### Computed substitution energy and density of states near the Fermi level, point defects in crystals that contain tantalum

Calculated values of substitution energy and density of states near the Fermi level follow for 16 point defects in crystals that contain tantalum. Method: PBE. Program: VASP 6.6.1.

| crystal | crystal structure | defect | substitution energy (eV) | DOS within 0.4 eV of the Fermi level (states/eV per atom) |
|---|---|---|---|---|
| TiTaAl4 | Imma | Ge-doped, cell of 24 atoms | 0.4 | 0.486 |
| TiTa2NbC4 | R3m | Hf-doped, cell of 32 atoms | -0.1 | 0.324 |
| TaWMoP3 | P3m1 | Zr-doped, cell of 24 atoms | -0.7 | 0.403 |
| TaP | WC type | Hf-doped, −1.2% biaxial strain in the (0001) plane, cell of 36 atoms | -0.1 | 0.215 |
| YTaC2 | R-3m | B-doped, cell of 28 atoms | 1.0 | 0.212 |
| TaCo6Mo | P4/mmm | Re-doped, cell of 32 atoms | 0.1 | 0.890 |
| TaNbRu2 | P4/mmm | Zr-doped, cell of 32 atoms | -0.2 | 0.863 |
| TaSiC2 | P3m1 | Nb-doped, +1.5% biaxial strain in the (0001) plane, cell of 32 atoms | 0.0 | 0.245 |
| TaC | zinc blende | N-doped, cell of 32 atoms | -1.6 | 0.375 |
| TiTaAl6 | P4/mmm | Pb-doped, cell of 32 atoms | 2.5 | 0.306 |
| Ta3CN2 | Amm2 | Bi-doped, cell of 36 atoms | 7.9 | 0.271 |
| TaNbW2S8 | – | Cl-doped, sheet, cell of 36 atoms | -0.4 | 0.378 |
| TaCrMoC3 | P3m1 | B-doped, +1% biaxial strain in the (0001) plane, cell of 24 atoms | -0.4 | 0.543 |
| TaW2N3 | P-6m2 | F-doped, cell of 24 atoms | 1.3 | 0.374 |
| Ta7Nb | Im-3m | Sc-doped, cell of 32 atoms | 0.8 | 1.339 |
| Ta4Co2N | Fd-3m | Mn-doped, cell of 28 atoms | 0.3 | 0.957 |

The lowest substitution energy is that of N-doped TaC, -1.6 eV. The highest is that of Bi-doped Ta3CN2, 7.9 eV. Knowing the density of states near the Fermi level of a crystal in this table says little about its substitution energy. Mean substitution energy: 3.2 eV for the 3 crystals that contain nitrogen, 0.1 eV for the rest. The defects are neutral. Their energies are for atoms exchanged with the pure elements.